# Single layers compared by band gap and in-plane Young's modulus

Below are 11 single layers with their band gap and in-plane Young's modulus, each calculated with PBEsol using the unnamed plane-wave code.

| crystal | band gap (eV) | in-plane Young's modulus (N/m) |
|---|---|---|
| Pb3I5Cl | 2.5 | 13 |
| ZrHf2SeS5 | 0.9 | 76 |
| Hf3SeS5 | 0.9 | 78 |
| Zr3SeS5 | 0.8 | 73 |
| TiSe2 | 0.0 | 62 |
| NbSn3S8 | 0.0 | 60 |
| TaNbS4 | 0.0 | 101 |
| HfTiTe2SeS | 0.0 | 48 |
| Ta2PdTe5 | 0.0 | 66 |
| NbSnS4 | 0.0 | 66 |
| Ti3SeS5 | 0.0 | 73 |

The band gap does not follow the in-plane Young's modulus in any clear way here. Mean in-plane Young's modulus: 72 N/m for the 8 crystals that contain sulfur, 47 N/m for the rest. The in-plane Young's modulus is highest for TaNbS4 (101 N/m) and lowest for Pb3I5Cl (13 N/m).